**Crystals of space group P4/nmm: heat capacity at 300 K, elastic constant C13 and density**

The following table gives the heat capacity at 300 K, elastic constant C13 and density for 6 crystals of space group P4/nmm. The values are results of PBEsol calculations run in VASP 6.6.1.

```json
[
  {"crystal": "ZrAg", "isobaric heat capacity at 300 K (J/(K·mol of atoms))": 24.7, "C13 (GPa)": 100, "density (g/cm³)": 8.534},
  {"crystal": "TaWN", "isobaric heat capacity at 300 K (J/(K·mol of atoms))": 20.9, "C13 (GPa)": 210, "density (g/cm³)": 17.064},
  {"crystal": "PbIF", "isobaric heat capacity at 300 K (J/(K·mol of atoms))": 24.6, "C13 (GPa)": 15, "density (g/cm³)": 7.486},
  {"crystal": "KLiTe", "isobaric heat capacity at 300 K (J/(K·mol of atoms))": 24.3, "C13 (GPa)": 14, "density (g/cm³)": 3.301},
  {"crystal": "HfAg", "isobaric heat capacity at 300 K (J/(K·mol of atoms))": 24.9, "C13 (GPa)": 112, "density (g/cm³)": 12.685},
  {"crystal": "KCdBi", "isobaric heat capacity at 300 K (J/(K·mol of atoms))": 25.4, "C13 (GPa)": 13, "density (g/cm³)": 6.054}
]
```

As a rule, though not without exceptions, a higher density is accompanied by a higher elastic constant C13. The trend does not hold for all pairs. The density of KCdBi is higher than that of KLiTe (6.054 g/cm³ against 3.301 g/cm³), but its elastic constant C13 is lower (13 GPa against 14 GPa).